Calculations with LDA in GPAW yield the minimum direct gaps of 6 crystals that contain tungsten, which the table collects. The crystal structures had been relaxed beforehand with rVV10. The mean atomic mass requires no calculation of the crystal. It follows from the formula alone.

```
crystal  structure  minimum direct gap (eV)  mean atomic mass (u)
WMo3Te8      P-6m2                      0.8                 124.4
WMoTe3S       P3m1                      0.6                 115.8
WMo3Se8      P-6m2                      1.2                  92.0
W2SeS3        P3m1                      1.3                  90.5
WO2            R3m                      1.4                  71.9
WMo3S8       P-6m2                      1.4                  60.7
```

In most cases, where the minimum direct gap is larger, the mean atomic mass is lower. WMo3Te8 and WMoTe3S go against this tendency: WMo3Te8 has the larger minimum direct gap of the two (0.8 eV against 0.6 eV), yet its mean atomic mass, 124.4 u, is higher than that of WMoTe3S, 115.8 u. For WMo3S8 1.4 eV, WMo3Se8 1.2 eV, WMo3Te8 0.8 eV, the minimum direct gap decreases each time the changing element is replaced by the one below it in the group.